### Computed minimum direct gaps of crystals that contain titanium

We calculated the minimum direct gaps of 10 crystals that contain titanium. The method was r2SCAN, and the program was the unnamed code. The results are in the table. Before these calculations, the structures were relaxed with PBEsol. The mean atomic mass came from the formula alone, not from the calculations.

```
crystal	structure	mean atomic mass (u)	minimum direct gap (eV)
HfTiCo2Sb2	R3m	97.96	1.3
TiSnPb2O6	P4mm	67.70	2.7
Zr3TiO8	P2/m	37.46	2.8
HfTiO4	P-42_1m	48.39	2.9
Mg2ZrTiO6	P4/mcc	28.37	3.1
ZrHf2TiO8	C222	52.01	3.5
KScTi2O6	Amm2	27.58	3.5
MgHfTiO5	Amm2	41.33	3.6
Na2TiO3	C2/c	23.64	3.9
TiSi2O6	C222	22.23	4.8
```

The minimum direct gap was largest for TiSi2O6 (4.8 eV) and smallest for HfTiCo2Sb2 (1.3 eV). Minimum direct gap and mean atomic mass tended to move in opposite directions. A larger minimum direct gap usually came with a lower mean atomic mass. The tendency failed for ZrHf2TiO8 and Zr3TiO8. ZrHf2TiO8 had a larger minimum direct gap (3.5 eV against 2.8 eV). But its mean atomic mass of 52.01 u was higher than the 37.46 u of Zr3TiO8. MgHfTiO5 and Mg2ZrTiO6 also broke the trend. The minimum direct gap of MgHfTiO5 was 3.6 eV, and that of Mg2ZrTiO6 was 3.1 eV. So MgHfTiO5 had the larger minimum direct gap. Even so, its mean atomic mass of 41.33 u was higher than the 28.37 u of Mg2ZrTiO6.